Computed values of band gap and mean nearest-neighbour distance for films with (110) faces

Calculated values of band gap and mean nearest-neighbour distance are given below for 8 films with (110) faces. All were obtained with PBE+D3(BJ) using SIESTA 5.4.2.

| crystal | crystal structure | film | band gap (eV) | mean nearest-neighbour distance (Å) |
|---|---|---|---|---|
| Li2O(110) | antifluorite | 11.5 Å | 3.8 | 1.9590 |
| CaGeN2(110) | I-42d | 7.7 Å | 1.8 | 1.9786 |
| AlP(110) | zinc blende | 9.7 Å | 1.0 | 2.3548 |
| InP(110) | zinc blende | 12.5 Å | 1.2 | 2.5564 |
| KNa2Cl3(110) | – | 8 Å, Na at the surface | 3.5 | 3.0645 |
| KCl(110) | – | 8 Å, K at the surface | 4.5 | 3.2470 |
| Rb2KCl3(110) | – | 8 Å, Rb at the surface | 4.7 | 3.3094 |
| Ba2AgSb(110) | Heusler | 14.8 Å | 0.2 | 3.5175 |

No systematic connection is found between the mean nearest-neighbour distance and the band gap of the crystals listed. Although Li2O(110) and CaGeN2(110) have almost equal mean nearest-neighbour distances, 1.9590 Å and 1.9786 Å, their band gaps are clearly different, at 3.8 eV and 1.8 eV.